This section records the electronic permittivity, density and effective electron mass calculated for 6 crystals of four elements. All values came from PBEsol calculations carried out in the unnamed code.

<table>
<tr><th>crystal</th><th>electronic relative permittivity</th><th>density (g/cm³)</th><th>electron mass (mₑ)</th></tr>
<tr><td>ZnCdC2N4 (P-3m1)</td><td>4.8</td><td>4.565</td><td>0.7</td></tr>
<tr><td>LaYAl2O6 (Imm2)</td><td>4.5</td><td>5.989</td><td>0.8</td></tr>
<tr><td>Cs4Sn4BrCl11 (Pm)</td><td>3.8</td><td>3.904</td><td>0.9</td></tr>
<tr><td>Cs3SrPb2Cl9 (P-3m1)</td><td>3.3</td><td>3.802</td><td>0.5</td></tr>
<tr><td>BaMgSO (Cmcm)</td><td>4.6</td><td>4.388</td><td>0.5</td></tr>
<tr><td>BaCdSO (Cmcm)</td><td>5.7</td><td>5.897</td><td>0.2</td></tr>
</table>

The density ranged from 3.802 g/cm³ for Cs3SrPb2Cl9 to 5.989 g/cm³ for LaYAl2O6. A higher electronic permittivity was usually found in the crystals whose density was higher. This tendency did not hold for LaYAl2O6 and ZnCdC2N4. Although LaYAl2O6 had the higher density (5.989 g/cm³ against 4.565 g/cm³), its electronic permittivity of 4.5 was lower than the 4.8 of ZnCdC2N4.